For 15 films that contain aluminium, I calculated band gap, mean nearest-neighbour distance and work function with PBE in VASP 6.6.1, and the table collects them.

```json
[
  {"crystal": "SrAl4(100)", "crystal structure": "I4/mmm", "film": "4.5 Å", "band gap (eV)": 0.000, "mean nearest-neighbour distance (Å)": 2.829, "work function (eV)": 3.7},
  {"crystal": "Li5Mg6Al9(100)", "crystal structure": "–", "film": "10 Å, Mg at the surface", "band gap (eV)": 0.000, "mean nearest-neighbour distance (Å)": 2.799, "work function (eV)": 3.8},
  {"crystal": "LiYAlSi2(100)", "crystal structure": "Imm2", "film": "6.0 Å", "band gap (eV)": 0.000, "mean nearest-neighbour distance (Å)": 2.620, "work function (eV)": 3.8},
  {"crystal": "Ti2Al3Ni5(110)", "crystal structure": "–", "film": "10 Å, Ti at the surface", "band gap (eV)": 0.000, "mean nearest-neighbour distance (Å)": 2.478, "work function (eV)": 4.1},
  {"crystal": "Al3NiAg2(110)", "crystal structure": "P4/mmm", "film": "4.2 Å", "band gap (eV)": 0.000, "mean nearest-neighbour distance (Å)": 2.587, "work function (eV)": 4.3},
  {"crystal": "TaAl3(100)", "crystal structure": "I4/mmm", "film": "9.7 Å", "band gap (eV)": 0.000, "mean nearest-neighbour distance (Å)": 2.716, "work function (eV)": 4.4},
  {"crystal": "Al2Ru(110)", "crystal structure": "I4/mmm", "film": "17.8 Å", "band gap (eV)": 0.000, "mean nearest-neighbour distance (Å)": 2.573, "work function (eV)": 4.4},
  {"crystal": "TiAlSi(001)", "crystal structure": "–", "film": "7 Å, Al at the surface", "band gap (eV)": 0.000, "mean nearest-neighbour distance (Å)": 2.550, "work function (eV)": 4.4},
  {"crystal": "Al3Pd2(0001)", "crystal structure": "P-3m1", "film": "5.2 Å", "band gap (eV)": 0.000, "mean nearest-neighbour distance (Å)": 2.570, "work function (eV)": 4.4},
  {"crystal": "Al2NiCu(110)", "crystal structure": "P4/mmm", "film": "8.2 Å", "band gap (eV)": 0.000, "mean nearest-neighbour distance (Å)": 2.491, "work function (eV)": 4.6},
  {"crystal": "Al3PtIr(11-20)", "crystal structure": "P3m1", "film": "4.2 Å", "band gap (eV)": 0.000, "mean nearest-neighbour distance (Å)": 2.496, "work function (eV)": 4.6},
  {"crystal": "AlRu(110)", "crystal structure": "CsCl type", "film": "4.2 Å", "band gap (eV)": 0.000, "mean nearest-neighbour distance (Å)": 2.577, "work function (eV)": 4.7},
  {"crystal": "AlNi(110)", "crystal structure": "–", "film": "10 Å, Al at the surface", "band gap (eV)": 0.000, "mean nearest-neighbour distance (Å)": 2.464, "work function (eV)": 4.8},
  {"crystal": "AlCo(110)", "crystal structure": "CsCl type", "film": "16.1 Å", "band gap (eV)": 0.000, "mean nearest-neighbour distance (Å)": 2.443, "work function (eV)": 4.9},
  {"crystal": "AlGa2N3(10-10)", "crystal structure": "P-3m1", "film": "7.7 Å", "band gap (eV)": 0.000, "mean nearest-neighbour distance (Å)": 1.951, "work function (eV)": 5.3}
]
```

For AlGa2N3(10-10) the mean nearest-neighbour distance is 1.951 Å, the smallest in the set, whereas SrAl4(100) reaches 2.829 Å, the largest. Crystals with a larger mean nearest-neighbour distance mostly have a smaller work function, though not in every case. AlRu(110) goes against this: its mean nearest-neighbour distance is larger than that of Ti2Al3Ni5(110) (2.577 Å against 2.478 Å), yet its work function is larger, 4.7 eV against 4.1 eV.